Calculated gap between filled and empty levels and maximum atomic spin moment of nitrogen vacancies in crystals that contain nitrogen

For 6 nitrogen vacancies in crystals that contain nitrogen, we calculated the gap between filled and empty levels and maximum atomic spin moment using PBEsol as implemented in VASP, and the results are collected here.

\begin{tabular}{lrrrr}
\hline
crystal & crystal structure & defect & gap between filled and empty levels (eV) & max. spin moment of an atom (μB) \\
\hline
Al2B3N5 & C2 & N vacancy (site 2 of 3), cell of 29 atoms & 0.2 & 0.2 \\
MgGeN2 & Pna2\_1 & N vacancy (site 2 of 2), cell of 31 atoms & 0.1 & 0.2 \\
AlBN2 & P3m1 & N vacancy (next to 1 B), −1\% biaxial strain in the (0001) plane, cell of 35 atoms & 0.5 & 0.2 \\
Sc2AlGaN4 & P3m1 & N vacancy (next to 1 Al and 3 Sc), cell of 31 atoms & 0.0 & 0.1 \\
Si3Ge3N8 & R3 & N vacancy (next to 3 Ge), cell of 27 atoms & 0.0 & 0.1 \\
Si3N4 & P6\_3/m & N vacancy (site 1 of 2), cell of 27 atoms & 0.0 & 0.1 \\
\hline
\end{tabular}

On average, the gap between filled and empty levels is 0.2 eV for the 3 crystals that contain aluminium and 0.0 eV for the others. The gap between filled and empty levels and the maximum atomic spin moment broadly rise together: where the gap between filled and empty levels is larger, the maximum atomic spin moment is mostly larger.